### Calculated elastic constant C11 and volume per atom of crystals that contain arsenic

The table below lists the elastic constant C11 and volume per atom of 20 crystals that contain arsenic, as calculated with PET-OMAD-S in UPET 0.3.1.

| crystal | structure | C11 (GPa) | volume per atom (Å³) |
|---|---|---|---|
| Cu6AsP | P4/mmm | 189.3 | 12.09 |
| AlBAsN | R3m | 295.3 | 12.36 |
| Al6AsPN4 | P3m1 | 161.8 | 13.38 |
| LiAs | P4/mmm | 134.0 | 15.68 |
| Zn2AlAg2As | P4mm | 102.8 | 16.87 |
| Ga5As2P2N | R3m | 135.1 | 19.26 |
| Zn4HgAs3 | P4/mmm | 82.0 | 19.65 |
| Cu2PbAsP | P4mm | 76.7 | 20.27 |
| Al5Sb4As | P4/mmm | 72.4 | 20.93 |
| Al5InAsP5 | R3 | 131.3 | 21.59 |
| Al2GaAs3 | I-4m2 | 122.6 | 22.85 |
| NaAsSe2 | R3m | 77.3 | 23.05 |
| SrZn2AsP | P4mm | 106.8 | 23.40 |
| Al6Sb2AsP3 | P3m1 | 111.4 | 23.48 |
| GaInAs2 | P-4m2 | 103.5 | 25.43 |
| VInHg2As4 | I-4 | 72.0 | 25.86 |
| VInCd2As4 | I-4 | 74.4 | 25.90 |
| Ca2As | I4/mmm | 75.8 | 26.37 |
| In7SbAs6 | I-4m2 | 86.8 | 29.12 |
| BaHg2AsP | P4mm | 69.5 | 29.43 |

There is a tendency for elastic constant C11 and volume per atom to run in opposite directions: a higher elastic constant C11 generally comes with a smaller volume per atom. Compare Al6Sb2AsP3 with Cu2PbAsP. The elastic constant C11 of Al6Sb2AsP3 is 111.4 GPa, that of Cu2PbAsP 76.7 GPa, and yet the volume per atom of Al6Sb2AsP3 (23.48 Å³) is larger than that of Cu2PbAsP (20.27 Å³). A similar departure is seen with GaInAs2 and Al5Sb4As. The elastic constant C11 of GaInAs2 is higher than that of Al5Sb4As, 103.5 GPa against 72.4 GPa, but its volume per atom, 25.43 Å³, is larger than that of Al5Sb4As, which is 20.93 Å³. The highest elastic constant C11 in the table belongs to AlBAsN, at 295.3 GPa, and the lowest to BaHg2AsP, at 69.5 GPa. Averaged over the 3 crystals that contain nitrogen, the elastic constant C11 is 197.4 GPa. Over the remaining crystals it is 99.3 GPa. A similar elastic constant C11 does not mean a similar volume per atom. For Zn2AlAg2As the values are 102.8 GPa and 16.87 Å³, for GaInAs2 they are 103.5 GPa and 25.43 Å³.